This section turns to 8 crystals of space group I4/mmm, whose lattice parameter a, formation energy and density were computed with r2SCAN+rVV10 as implemented in the unnamed plane-wave code and are listed in the table that follows. It should be kept in mind that the mean atomic mass is determined by the formula and is not an outcome of the calculations.

| crystal | a (Å) | formation energy (eV/atom) | density (g/cm³) | mean atomic mass (u) |
|---|---|---|---|---|
| NbF4 | 4.069 | −3.197 | 4.347 | 34 |
| YC2 | 3.662 | −0.441 | 4.528 | 38 |
| ZrNi2Si2 | 3.741 | −0.860 | 6.528 | 53 |
| NbNi2Si2 | 3.577 | −0.613 | 6.979 | 53 |
| HfNi2Si2 | 3.713 | −0.789 | 8.825 | 70 |
| TaNi2Si2 | 3.565 | −0.526 | 9.369 | 71 |
| AlCuPd2 | 4.009 | −0.642 | 9.374 | 76 |
| AlCuPt2 | 3.988 | −0.748 | 14.645 | 120 |

Of all the crystals listed, YC2 shows the highest formation energy (−0.441 eV/atom), while the lowest formation energy belongs to NbF4 (−3.197 eV/atom). In most cases, a crystal whose lattice parameter a is larger than that of another has the lower formation energy of the two, though some pairs depart from this pattern. AlCuPd2 runs against this tendency: its lattice parameter a of 4.009 Å is larger than that of ZrNi2Si2 (3.741 Å), yet its formation energy, −0.642 eV/atom, is higher than the −0.860 eV/atom found for ZrNi2Si2.